For 8 crystals of three elements, the table reports volume per atom and density as obtained from calculations with PBE. These calculations were carried out in Quantum ESPRESSO. The column of mean atomic masses is derived from the formulas, not from the calculations.

```
crystal    structure  mean atomic mass (u)  volume per atom (Å³)  density (g/cm³)
Hf3TiN4         C2/m                  79.9                11.270             11.8
Cr3CuC         Pm-3m                  46.3                11.113              6.9
GaInN2        Pmc2_1                  53.1                13.720              6.4
MgZn3O4        Pm-3m                  35.6                10.026              5.9
Ba3Cd2As4       C2/m                 104.1                30.573              5.7
Zn4Te3S        P-43m                  84.5                26.959              5.2
LiSbO3           R-3                  35.3                11.923              4.9
Na3Li3Bi2      P-6m2                  63.5                26.795              3.9
```

The volume per atom ranges from 10.026 Å³ for MgZn3O4 to 30.573 Å³ for Ba3Cd2As4. The data show a tendency for the mean atomic mass and the volume per atom to move together. A crystal with a higher mean atomic mass mostly has a larger volume per atom. Hf3TiN4 runs against this tendency when compared with GaInN2. Its mean atomic mass is higher, with 79.9 u as opposed to 53.1 u. Its volume per atom, however, is smaller, with 11.270 Å³ as opposed to 13.720 Å³.